### Crystals of space group P6_3/mmc: calculated minimum optical phonon frequency, volume per atom and elastic constant C33

The table below lists the minimum optical phonon frequency, volume per atom and elastic constant C33 of 15 crystals of space group P6_3/mmc, as calculated with SevenNet-l3i5 in SevenNet.

\begin{tabular}{lrrr}
\hline
crystal & min. optical phonon at Γ (cm⁻¹) & volume per atom (Å³) & C33 (GPa) \\
\hline
GdAgPb & -71 & 25.663 & 62.7 \\
NaCuAs & 49 & 20.733 & 44.3 \\
Ta2Al3Pt & 62 & 15.738 & 306.9 \\
LiTlCo2 & 36 & 14.812 & 259.1 \\
Ta2Al3Ni & 77 & 14.777 & 319.4 \\
Hf4AlN3 & 26 & 13.895 & 271.0 \\
GaBiO3 & 52 & 13.865 & 194.2 \\
NiPtGe & -85 & 13.613 & 197.0 \\
MnSbO3 & -122 & 13.501 & 189.0 \\
Ti3InN2 & 49 & 12.803 & 328.8 \\
CoIrSi & -87 & 12.374 & 457.7 \\
Ti3AlN2 & 61 & 11.988 & 346.4 \\
Ti3GaN2 & 63 & 11.895 & 382.7 \\
Zn2Ga2O5 & 34 & 11.381 & 281.0 \\
MgTiN2 & -46 & 10.111 & 444.8 \\
\hline
\end{tabular}

The two properties tend to move in opposite directions: where the volume per atom is larger, the elastic constant C33 is usually lower. The comparison between Ta2Al3Pt and MnSbO3 departs from this pattern, since Ta2Al3Pt has the larger volume per atom, 15.738 Å³ against 13.501 Å³, while its elastic constant C33 is higher, 306.9 GPa against 189.0 GPa.

The comparison of Ta2Al3Ni with NiPtGe gives another exception. Although the volume per atom of Ta2Al3Ni is larger at 14.777 Å³, against 13.613 Å³ for NiPtGe, its elastic constant C33 of 319.4 GPa is higher than the 197.0 GPa found for NiPtGe. Averaged over the 4 crystals that contain titanium, the elastic constant C33 is 375.7 GPa. For the rest of the table the mean is 234.8 GPa. The workflow reports imaginary phonon frequencies as negative numbers, so any negative entry in the table indicates that the structure is unstable in this form.